**Calculated work function and density of states near the Fermi level of films with (001) faces**

The following values of work function and density of states near the Fermi level for 8 films with (001) faces are calculated, not measured. The calculations used WC as implemented in SIESTA. The geometries come from an earlier relaxation with PBEsol.

```
crystal,crystal structure,film,work function (eV),DOS within 0.2 eV of the Fermi level (states/eV per atom)
Pd2Pt3(001),C2/m,4.4 Å,5.0,2.0
TiAlW(001),Fmm2,14.0 Å,4.3,1.1
TiSi(001),Pnma,5.0 Å,4.1,1.2
LuBi(001),rock salt,12.3 Å,4.0,0.2
Ta2C(001),Pbcn,5.4 Å,3.4,0.8
Al3Fe2(001),I4/mmm,14.2 Å,3.1,0.8
SrPtSi(001),P2_13,12.9 Å,3.0,0.4
Ti3CN2(001),Immm,13.5 Å,2.7,0.4
```

The work function is largest for Pd2Pt3(001), at 5.0 eV, and smallest for Ti3CN2(001), at 2.7 eV. Crystals with a larger work function generally have a higher density of states near the Fermi level as well, though not without exception. The tendency does not hold for LuBi(001) and Al3Fe2(001). Although LuBi(001) has a larger work function (4.0 eV, against 3.1 eV for Al3Fe2(001)), its density of states near the Fermi level of 0.2 states/eV per atom is lower than the 0.8 states/eV per atom of Al3Fe2(001).